Computed density, mean nearest-neighbour distance and formation energy for crystals that contain tantalum

I calculated the density, mean nearest-neighbour distance and formation energy of 16 crystals that contain tantalum with MACE-MPA-0, running MACE 0.3.16, and set out the values in the table below. Unlike the other columns, the mean atomic mass requires no calculation of the kind described here, since it is fixed by the formula.

| crystal | structure | density (g/cm³) | mean atomic mass (u) | mean nearest-neighbour distance (Å) | formation energy (eV/atom) |
|---|---|---|---|---|---|
| ScTaPt2 | Amm2 | 14.628 | 154 | 2.682 | −0.8732 |
| Ta3S2 | Aem2 | 10.968 | 121 | 2.494 | −0.7534 |
| TaSbSe4 | Cmmm | 6.252 | 103 | 2.604 | −0.3350 |
| TaW6N7 | R-3 | 15.519 | 99 | 2.132 | −0.1357 |
| Ta4CN3 | Cmmm | 14.593 | 97 | 2.159 | −0.8824 |
| Ta2CN | Pmm2 | 14.319 | 97 | 2.248 | −0.6788 |
| TiTaSe4 | Cmmm | 6.349 | 91 | 2.528 | −0.8035 |
| TaNbGaCo3 | P-6m2 | 10.924 | 87 | 2.488 | −0.2806 |
| Li2TaOsSe6 | R3 | 6.918 | 86 | 2.505 | −0.4579 |
| ZrTa2C3 | I4/mmm | 11.530 | 82 | 2.227 | −0.7452 |
| TaSnPb2O6 | P4/mmm | 9.492 | 81 | 2.190 | −1.8848 |
| Ta2VCN2 | Amm2 | 11.312 | 75 | 2.002 | −0.7014 |
| TiTaNb2C3 | R3m | 8.662 | 64 | 2.178 | −0.6231 |
| RbLiTa2O6 | Amm2 | 6.931 | 55 | 2.031 | −2.7491 |
| LiTaNbAgO6 | C2 | 5.852 | 48 | 2.034 | −2.3547 |
| LuSc5Ta2O14 | C2 | 6.189 | 45 | 2.033 | −3.4711 |

The mean nearest-neighbour distance ranges from 2.002 Å for Ta2VCN2 to 2.682 Å for ScTaPt2. On the whole, crystals with a higher mean atomic mass also have a larger mean nearest-neighbour distance, although the rule is not without exceptions. I note an exception in TaW6N7 and Li2TaOsSe6. Although TaW6N7 has a higher mean atomic mass (99 u) than Li2TaOsSe6 (86 u), its mean nearest-neighbour distance of 2.132 Å is smaller than the 2.505 Å found for Li2TaOsSe6.

These results do not tell us which of the crystals can be made in practice. Several of them exist only as calculated structures.